Calculations with optB88-vdW in CP2K 2026.2 provide the volume per atom and band gap of 8 crystals of space group Pm-3m, which are set out in the table below. Whereas the other quantities were calculated, the mean atomic mass is obtained directly from the formula of each crystal.

```
crystal  mean atomic mass (u)  volume per atom (Å³)  band gap (eV)
Ba4Te3S                   121                41.437           1.65
La3InN                    109                27.601           0.00
Sr4Te3S                    96                35.003           2.04
Ca4Te3S                    72                30.072           1.75
Sc3PbB                     71                20.423           0.00
Y3AlC                      61                23.190           0.00
Sc3InB                     52                20.373           0.00
Ca3SbN                     51                22.961           0.41
```

- On the whole, crystals with a larger volume per atom also tend to have a larger band gap, although the tendency is not without exceptions.
- The comparison between La3InN and Ca3SbN does not fit this picture. The volume per atom of La3InN is 27.601 Å³, larger than the 22.961 Å³ of Ca3SbN, but the band gap of La3InN is smaller, at 0.00 eV compared with 0.41 eV.
- The series Ca4Te3S 1.75 eV, Sr4Te3S 2.04 eV, Ba4Te3S 1.65 eV replaces one element by its heavier counterparts in the same group, but the band gap does not change monotonically along it.
- The 3 crystals that contain sulfur have a mean band gap of 1.81 eV, while the remaining ones have a mean of 0.08 eV.